Crystals of space group P-3m1 and their band gaps

Using VASP 6.6.1 at the r2SCAN+D4 level, we obtain the band gaps for 10 crystals of space group P-3m1. The table below summarizes them. Before these calculations, we relax the crystal structures with PBE+D3(BJ). The mean atomic mass does not come from the calculations. It follows directly from the formula.

| crystal | mean atomic mass (u) | band gap (eV) |
|---|---|---|
| MgH2O2 | 12 | 5.14 |
| In2S3 | 65 | 0.83 |
| Al2Se3 | 58 | 0.66 |
| Sb2S3 | 68 | 0.51 |
| Cd3SeS2 | 80 | 0.25 |
| AlB2P3 | 24 | 0.00 |
| AlBP2 | 25 | 0.00 |
| BiSe | 144 | 0.00 |
| In2Te3 | 122 | 0.00 |
| AlB2As3 | 46 | 0.00 |

The mean atomic mass does not follow the band gap in any evident way here.